Mean nearest-neighbour distances for crystals of space group Pm-3m

Calculated mean nearest-neighbour distances of 6 crystals of space group Pm-3m are given below. Method: revPBE+D3(BJ). Program: CP2K. Mean atomic mass is fixed by the formula and is not a calculated quantity.

| crystal | mean nearest-neighbour distance (Å) | mean atomic mass (u) |
|---|---|---|
| Ba3PbO | 2.993 | 127 |
| Sr3PbO | 2.786 | 97 |
| Ca3PbO | 2.609 | 69 |
| Na4BrCl3 | 2.838 | 35 |
| BaB6 | 1.931 | 29 |
| Mg3ZnO4 | 2.122 | 25 |

- The largest mean nearest-neighbour distance belongs to Ba3PbO, at 2.993 Å. The smallest belongs to BaB6, at 1.931 Å.
- Mean nearest-neighbour distance and mean atomic mass tend to rise together: where mean nearest-neighbour distance is larger, mean atomic mass is mostly higher.
- The tendency does not hold for Na4BrCl3 and Sr3PbO. Although the mean nearest-neighbour distance of Na4BrCl3 (2.838 Å) is larger than that of Sr3PbO (2.786 Å), its mean atomic mass (35 u) is lower than that of Sr3PbO (97 u).
- With only one element changing down its group, the mean nearest-neighbour distance grows at each step (Ca3PbO 2.609 Å, Sr3PbO 2.786 Å, Ba3PbO 2.993 Å).